Calculated band gaps of crystals of space group Cm

Calculated values (PBE+D4, CP2K) of the band gaps are tabulated for 7 crystals of space group Cm. The calculations used structures previously relaxed with PBE. The mean atomic mass requires no calculation beyond the formula.

```
crystal      mean atomic mass (u)  band gap (eV)
Al2Ga5InN8                   39.3           1.62
AlGa3AsP3                    50.5           1.43
Al4Ga4As3P5                  47.9           1.31
Al2Ga5InP8                   47.8           1.17
Al2GaAs3                     58.1           1.06
Ga4In4As3P5                  69.9           0.21
Al2Ga5InAs8                  69.8           0.16
```

The largest band gap in the table is found for Al2Ga5InN8 (1.62 eV), the smallest for Al2Ga5InAs8 (0.16 eV). A larger band gap tends to go with a lower mean atomic mass, though not in every case. Against the tendency, the mean atomic mass of AlGa3AsP3 is higher than that of Al2Ga5InP8 (50.5 u against 47.8 u), although AlGa3AsP3 has the larger band gap (1.43 eV against 1.17 eV). Al2Ga5InN8 1.62 eV, Al2Ga5InP8 1.17 eV, Al2Ga5InAs8 0.16 eV: one element moves down its group of the periodic table, and the band gap decreases each time.